# A look at density of states near the Fermi level and surface energy in films with (001) faces

What follows are the calculated density of states near the Fermi level and surface energy of 6 films with (001) faces. The method was PBEsol, and the program was VASP 6.6.1.

```
crystal      crystal structure    film  DOS within 0.2 eV of the Fermi level (states/eV per atom)  surface energy (J/m²)
V(001)                     bcc  10.4 Å                                                        1.4                  2.704
Ni2Cu3(001)               C2/m   5.3 Å                                                        1.1                  2.584
TiW(001)                P2_1/m  20.5 Å                                                        1.3                  2.518
ScGe(001)                 Cmcm  11.2 Å                                                        0.5                  1.375
Ru(001)                    fcc   3.8 Å                                                        1.9                  3.365
MgAl4(001)                C2/m   6.2 Å                                                        0.5                  1.175
```

Look down the table, and a pattern appears. A higher surface energy generally goes with a higher density of states near the Fermi level. Ni2Cu3(001) and TiW(001) break the pattern. The surface energy of Ni2Cu3(001), 2.584 J/m², is higher than the 2.518 J/m² of TiW(001). Even so, its density of states near the Fermi level is lower: 1.1 states/eV per atom against 1.3 states/eV per atom.